# Table of formation energy, effective electron mass and minimum direct gap: crystals of space group P-62m

The following table holds 7 crystals of space group P-62m together with their formation energy, effective electron mass and minimum direct gap, all calculated by me with PBEsol in Quantum ESPRESSO 7.5.

\begin{tabular}{lrrr}
\hline
crystal & formation energy (eV/atom) & electron mass (mₑ) & minimum direct gap (eV) \\
\hline
NaCaP & -0.80 & 0.26 & 1.3 \\
K5AgS3 & -0.83 & 0.31 & 1.2 \\
K5CuSe3 & -0.83 & 0.24 & 0.6 \\
Rb5NaSe3 & -0.91 & 0.25 & 1.1 \\
K5NaSe3 & -0.91 & 0.25 & 1.2 \\
Cs5NaSe3 & -0.96 & 0.30 & 1.2 \\
K5LiSe3 & -0.99 & 0.29 & 1.4 \\
\hline
\end{tabular}

In this table NaCaP has the highest formation energy, −0.80 eV/atom, and K5LiSe3 the lowest, −0.99 eV/atom. In this table I find no clear relation between the formation energy and the minimum direct gap.